**Crystals of three elements: effective hole mass and static permittivity**

We now look at 20 crystals of three elements. Their effective hole mass and static permittivity, as given below, come from PBEsol calculations carried out in VASP 6.6.1.

```
crystal,structure,hole mass (mₑ),static relative permittivity
ScSbO4,Cmmm,1.634,14.5
NaYbS2,R-3m,0.491,13.1
YGa2N3,I-4m2,0.895,12.8
GaAlP2,Pmc2_1,0.343,11.6
SrICl,half-Heusler,0.853,10.8
YGaO3,R3c,2.412,18.2
Al4InP5,R3m,0.362,11.1
Mg2TeSe,R-3m,0.298,20.5
ZrHfO4,R-3m,0.703,36.8
NaLiS,P6_3/mmc,0.695,19.0
Li2AgCl3,Immm,1.332,19.0
GaAuS2,R-3m,0.532,14.3
Al3In2P5,Imm2,0.286,11.8
Zn2GeO4,spinel,1.200,12.5
Al6AsP5,P-4m2,0.336,10.7
SrCaH4,Pmc2_1,2.734,10.8
Cs2Pt3S4,Fmmm,1.229,9.8
MgZn2Se3,I-4m2,0.301,9.2
HfSnO4,Pmma,3.849,6.6
GaAlN2,Pmn2_1,0.615,9.4
```

Among these crystals, ZrHfO4 has the highest static permittivity, at 36.8, and HfSnO4 the lowest static permittivity, at 6.6. Knowing the effective hole mass of a crystal here tells us little about its static permittivity. The effective hole mass of ZrHfO4 (0.703 mₑ) is close to that of NaLiS (0.695 mₑ). Their static permittivity, however, is quite different, 36.8 for ZrHfO4 and 19.0 for NaLiS.